### Formation energy and mean nearest-neighbour distance: results for crystals that contain niobium

For 11 crystals that contain niobium, formation energy and mean nearest-neighbour distance were calculated with vdW-DF-C09 using SIESTA. The results are listed below.

```
crystal       structure  formation energy (eV/atom)  mean nearest-neighbour distance (Å)
NbW2               Fmmm                       -0.06                               2.7326
TaNbP2             P3m1                       -0.12                               2.4104
NbVNi6             C2/m                       -0.29                               2.4784
TiNbGe2            Cmmm                       -0.40                               2.6056
NbAs2            I4/mmm                       -0.40                               2.7719
Ti4NbW2MoSi8       Amm2                       -0.41                               2.5903
TaNbW2S8          P-6m2                       -1.29                               2.4405
HfNb7N8            Pmmm                       -1.56                               2.1927
TiNb7N8            Pmmm                       -1.57                               2.1673
NbSO               Cmmm                       -2.00                               2.1779
KLaNb2O6          I-42m                       -3.05                               2.1470
```

Mean nearest-neighbour distance generally follows formation energy: crystals whose formation energy is higher mostly have a larger mean nearest-neighbour distance. The tendency does not hold for TaNbP2 and Ti4NbW2MoSi8. With formation energy values of -0.12 eV/atom and -0.41 eV/atom, the mean nearest-neighbour distance of TaNbP2 is smaller: 2.4104 Å against 2.5903 Å. Values of mean nearest-neighbour distance range from 2.1470 Å for KLaNb2O6 to 2.7719 Å for NbAs2.

Calculations like these say nothing about whether every crystal here can be made, and some are known only on paper.